Crystals that contain aluminium: mean nearest-neighbour distance and density of states near the Fermi level

For 13 crystals that contain aluminium the calculated mean nearest-neighbour distance and density of states near the Fermi level are given below. The calculations used r2SCAN+rVV10 and were run in the unnamed plane-wave code.

```
crystal  structure  mean nearest-neighbour distance (Å)  DOS within 0.2 eV of the Fermi level (states/eV per atom)
AlBSeC        P3m1                               2.0484                                                       0.21
Ti2AlN    P6_3/mmc                               2.2594                                                       0.44
AlBAs2       P-3m1                               2.3057                                                       0.29
Al3NiPt       P3m1                               2.4678                                                       0.19
Mn6AlNi       Pm-3                               2.4698                                                       0.60
Al2Ni       P2_1/m                               2.4700                                                       0.43
Al3Ru2       P-3m1                               2.4908                                                       0.34
Al3Ir2       P-3m1                               2.4922                                                       0.50
Al3Rh     P6_3/mmc                               2.4976                                                       0.17
Al3Pt2       P-3m1                               2.5099                                                       0.16
Al2CoIr    Heusler                               2.5250                                                       0.40
Al5Ni         C2/m                               2.6927                                                       0.36
Al5Ag         C2/m                               2.8196                                                       0.35
```

Of all entries, Mn6AlNi shows the highest density of states near the Fermi level (0.60 states/eV per atom) and Al3Pt2 the lowest (0.16 states/eV per atom). Mean nearest-neighbour distance and density of states near the Fermi level do not appear to be connected in any clear way here. Although Al3NiPt and Mn6AlNi share nearly the same mean nearest-neighbour distance (2.4678 Å, 2.4698 Å), they differ clearly in density of states near the Fermi level (0.19 states/eV per atom, 0.60 states/eV per atom).